Computed lattice parameter c and band gap of selected crystals of space group I-42d that contain tellurium

For 10 crystals of space group I-42d that contain tellurium, the lattice parameter c and band gap were calculated in the unnamed plane-wave code with r2SCAN. The results are tabulated here. Unlike the other columns, the mean atomic mass follows directly from the formula.

| crystal | c (Å) | mean atomic mass (u) | band gap (eV) |
|---|---|---|---|
| Lu2SnTe | 14.11 | 149 | 0.5 |
| GaCuTe2 | 12.02 | 97 | 0.7 |
| Hg2TeSe | 12.75 | 152 | 0.0 |
| Lu2GeTe | 13.22 | 138 | 0.7 |
| In2GeTe | 12.82 | 107 | 0.2 |
| LiInTe2 | 12.67 | 94 | 1.9 |
| Sc2GeTe | 12.74 | 73 | 0.7 |
| Tl2GeTe | 13.24 | 152 | 0.0 |
| MgZnTe2 | 12.50 | 86 | 2.4 |
| NaAlTe2 | 10.64 | 76 | 2.9 |

In most cases, the band gap is smaller where the mean atomic mass is higher. LiInTe2 runs against this: its mean atomic mass is higher than that of Sc2GeTe (94 u against 73 u), yet its band gap is larger (1.9 eV against 0.7 eV). Averaged over the 4 crystals that contain germanium, the band gap is 0.4 eV. Averaged over the others, it is 1.4 eV.